## Computed minimum direct gaps: crystals of three elements

The table lists minimum direct gaps for 12 crystals of three elements, calculated with PBEsol+D3 in SIESTA. All crystal structures had been relaxed with PBE+D3(BJ) before these calculations. The mean atomic mass is taken from the formula rather than computed.

| crystal | structure | minimum direct gap (eV) | mean atomic mass (u) |
|---|---|---|---|
| Mg3H4O5 | P-3m1 | 3.985 | 13.08 |
| AlB3N4 | Imm2 | 2.937 | 14.43 |
| ZnGa2S4 | I-4 | 2.527 | 47.58 |
| Mg3Sn5O8 | P4mm | 1.211 | 49.65 |
| Sn3Se2S4 | P-1 | 1.025 | 71.37 |
| SnSeS | P3m1 | 1.094 | 76.58 |
| Ga8TeSe7 | P3m1 | 0.536 | 77.39 |
| MgIn2Se4 | R-3m | 0.293 | 81.40 |
| GaTlS2 | P3m1 | 0.226 | 84.56 |
| In2SeS | P-3m1 | 0.492 | 85.17 |
| BiSbS3 | C2/m | 0.215 | 85.38 |
| Ga2TeSe | R3m | 0.284 | 86.50 |

A higher mean atomic mass mostly goes with a smaller minimum direct gap. An exception: SnSeS has the higher mean atomic mass (76.58 u against 71.37 u for Sn3Se2S4) but a larger minimum direct gap (1.094 eV against 1.025 eV).